Calculated values of maximum atomic spin moments across crystals of three elements

Using LDA as implemented in GPAW, we computed the maximum atomic spin moments of 11 crystals of three elements. The table below summarizes these values. The mean atomic mass is included for reference and is obtained from the formula alone, not from the calculations.

\begin{tabular}{lrrr}
\hline
crystal & structure & mean atomic mass (u) & max. spin moment of an atom (μB) \\
\hline
Co3AlB & Pm-3m & 42.9 & 0.002 \\
V2CuSe4 & spinel & 68.8 & 1.368 \\
TaVS5 & Pmm2 & 56.0 & 0.399 \\
NbVO4 & I-4m2 & 34.6 & 1.505 \\
CaMnO3 & Pnma & 28.6 & 2.554 \\
Ce2SnS5 & Pbam & 69.9 & 0.595 \\
TiInNi & Amm2 & 73.8 & 0.422 \\
NiMoSi & half-Heusler & 60.9 & 0.002 \\
VWO5 & Amm2 & 45.0 & 0.510 \\
TiNiSn & Amm2 & 75.1 & 0.242 \\
MnCoAs & P4/nmm & 62.9 & 2.564 \\
\hline
\end{tabular}

Of the entries, 3 crystals contain nickel, and their mean maximum atomic spin moment is 0.222 μB, whereas the remaining crystals average 1.187 μB. Within this table, the mean atomic mass and the maximum atomic spin moment show no clear relation to each other.